### Films that contain sulfur: electron affinity, ionisation energy and band gap

Here 7 films that contain sulfur are compared by their electron affinity, ionisation energy and band gap, each value calculated with rVV10 as implemented in VASP. Before these calculations, all structures were relaxed with a different method, PBEsol.

| crystal | crystal structure | film | electron affinity (eV) | ionisation energy (eV) | band gap (eV) |
|---|---|---|---|---|---|
| CoSbS(100) | Pmn2_1 | 3.6 Å | 4.622 | 4.87 | 0.2 |
| In2CS(11-20) | P3m1 | 7.6 Å | 4.662 | 5.10 | 0.4 |
| SnS(010) | Pnma | 8.1 Å | 4.164 | 5.25 | 1.1 |
| BaPbS2(11-20) | R-3m | 8.7 Å | 2.225 | 4.09 | 1.9 |
| MgS2(11-20) | R-3m | 9.8 Å | 4.004 | 5.11 | 1.1 |
| Zn3Hg2S5(11-20) | R3m | 7.8 Å | 4.515 | 5.95 | 1.4 |
| RbLaS2(11-20) | R-3m | 8.5 Å | 1.988 | 4.46 | 2.5 |

- As a rule, though not without exceptions, a larger electron affinity goes with a smaller band gap in this table.
- Compare Zn3Hg2S5(11-20) with MgS2(11-20). With 4.515 eV against 4.004 eV, Zn3Hg2S5(11-20) has the larger electron affinity, and still its band gap is larger: 1.4 eV against 1.1 eV.
- Reading down the column, RbLaS2(11-20) has the largest band gap, 2.5 eV, and CoSbS(100) the smallest, 0.2 eV.